**Density of states near the Fermi level, maximum atomic spin moment and degree of spin polarisation near the Fermi level results for crystals that contain oxygen**

Calculations with PBE+rVV10L in VASP 6.6.1 were carried out for 16 crystals that contain oxygen. The table lists the resulting density of states near the Fermi level, maximum atomic spin moment and degree of spin polarisation near the Fermi level. Structural relaxation had been done separately, with PBEsol. The mean atomic mass listed was obtained from the formula of each crystal.

| crystal | structure | DOS within 0.2 eV of the Fermi level (states/eV per atom) | max. spin moment of an atom (μB) | mean atomic mass (u) | degree of spin polarisation (%) |
|---|---|---|---|---|---|
| Sr2TiRuO6 | P4/mmm | 0.3 | 0.440 | 42.02 | 20.89 |
| VWO5 | Amm2 | 0.3 | 0.752 | 44.97 | 69.29 |
| MoO2 | P4_2/mnm | 0.4 | 1.834 | 42.65 | 45.40 |
| SrRuO3 | Imma | 0.4 | 1.320 | 47.34 | 37.72 |
| CaRuO3 | cubic perovskite | 0.4 | 1.332 | 37.83 | 5.17 |
| SrRuO3 | cubic perovskite | 0.5 | 1.245 | 47.34 | 1.25 |
| TiVO4 | Cmmm | 0.5 | 0.928 | 27.13 | 99.14 |
| BaCoO3 | P6_3/mmc | 0.5 | 0.772 | 48.85 | 95.36 |
| VO2 | rutile | 0.5 | 1.032 | 27.65 | 90.63 |
| LaFeO3 | cubic perovskite | 0.5 | 2.367 | 48.55 | 65.72 |
| TiTaO4 | Cmmm | 0.5 | 0.470 | 48.80 | 49.66 |
| RuPbO3 | cubic perovskite | 0.5 | 1.041 | 71.25 | 7.92 |
| LaFeO3 | R-3c | 0.5 | 2.628 | 48.55 | 63.11 |
| BaRuO3 | cubic perovskite | 0.5 | 1.097 | 57.28 | 0.51 |
| NbVO4 | Cmmm | 0.5 | 1.491 | 34.64 | 82.16 |
| HfTi2PbO6 | P4/mmm | 0.7 | 0.222 | 57.74 | 19.29 |

The largest maximum atomic spin moment in the table belonged to LaFeO3 (R-3c), at 2.628 μB, and the smallest to HfTi2PbO6, at 0.222 μB. Across these crystals, the maximum atomic spin moment gave no useful indication of the mean atomic mass. VO2 and RuPbO3 had nearly the same maximum atomic spin moment (1.032 μB and 1.041 μB) but clearly different mean atomic mass: 27.65 u against 71.25 u. The 4 crystals that contain titanium had a mean maximum atomic spin moment of 0.515 μB, the others one of 1.409 μB. In the series CaRuO3 1.332 μB, SrRuO3 (cubic perovskite) 1.245 μB, BaRuO3 1.097 μB, where one element moved down a group, the maximum atomic spin moment fell at each step.